# Calculated electron affinity, ionisation energy and surface energy of films that contain tin

Each row of the table is one of 15 films that contain tin, with its electron affinity, ionisation energy and surface energy as obtained from PBE calculations in Quantum ESPRESSO.

```
crystal           crystal structure    film  electron affinity (eV)  ionisation energy (eV)  surface energy (J/m²)
GeSnO4(110)                  I4_1md   4.7 Å                    6.20                     8.2                   0.78
SnSiO4(010)                    Cmmm   6.5 Å                    5.93                     7.5                   0.86
SnTe(001)                 rock salt  12.8 Å                    3.61                     4.1                   0.13
HfSnO4(010)                    Cmmm  10.3 Å                    5.64                     6.9                   1.21
SnPbSeS(11-20)                  R3m   6.4 Å                    3.91                     4.4                   0.35
MgSnAs2(11-20)                  R3m   6.4 Å                    4.92                     5.0                   0.51
ZnSnN2(11-20)                   R3m  10.2 Å                    4.92                     5.0                   1.15
MgSnS2(110)                  P4/mmm  11.2 Å                    3.38                     3.5                   0.11
ScSnSe2I(100)                 I-4m2   6.8 Å                    4.62                     5.3                   0.26
SnPb2SeS2(11-20)               P3m1   8.5 Å                    3.36                     4.4                   0.20
CdSnP2(11-20)                   R3m   4.2 Å                    4.18                     5.5                   0.37
GeSn2Pb3(11-20)                P3m1   7.1 Å                    4.01                     4.1                   0.25
Sn5Se3S2(11-20)                R-3m   6.3 Å                    4.09                     4.5                   0.41
TiSnS4(110)                    Imma   7.6 Å                    5.58                     6.2                   0.25
CdSnSb2(11-20)                  R3m   9.4 Å                    4.43                     4.5                   0.32
```

The electron affinity mostly follows the ionisation energy, so that a higher ionisation energy tends to come with a larger electron affinity. One exception is CdSnP2(11-20) compared with MgSnAs2(11-20): its ionisation energy is higher, 5.5 eV against 5.0 eV, but its electron affinity of 4.18 eV is smaller than the 4.92 eV of MgSnAs2(11-20). SnPb2SeS2(11-20) and SnTe(001) also depart from the tendency: the ionisation energy is higher for SnPb2SeS2(11-20) (4.4 eV) than for SnTe(001) (4.1 eV), whereas the electron affinity is smaller for SnPb2SeS2(11-20) (3.36 eV) than for SnTe(001) (3.61 eV).